## Formation energy and band gap of crystals that contain magnesium

The table lists the formation energy and band gap of 11 crystals that contain magnesium, calculated with PBEsol in VASP.

```
crystal	structure	formation energy (eV/atom)	band gap (eV)
Mg7CdSi4	P-43m	-0.12	0.00
LiMg	R-3m	-0.03	0.00
Mg2Zn3Te5	R3m	-0.55	1.36
Mg2Co3Ni3C2	Pmmm	-0.16	0.00
Mg3Si	P6_3/m	-0.01	0.00
MgSnSe2	P-6m2	-0.68	0.00
MgGeO2	Pm	-1.80	1.81
MgAl2Se2S2	I4_1md	-1.08	1.73
Mg2ZnHg3O6	C2/m	-1.35	1.45
Mg4PbAs2P2	P4/mmm	-0.21	0.00
MgHF	half-Heusler	-1.76	4.12
```

Of all the crystals listed, Mg3Si has the highest formation energy (-0.01 eV/atom) and MgGeO2 the lowest (-1.80 eV/atom). On the whole, the formation energy is lower where the band gap is larger. Mg2Zn3Te5 goes against this tendency. Its band gap is larger than that of MgSnSe2 (1.36 eV against 0.00 eV), yet its formation energy, -0.55 eV/atom, is higher than the -0.68 eV/atom of MgSnSe2.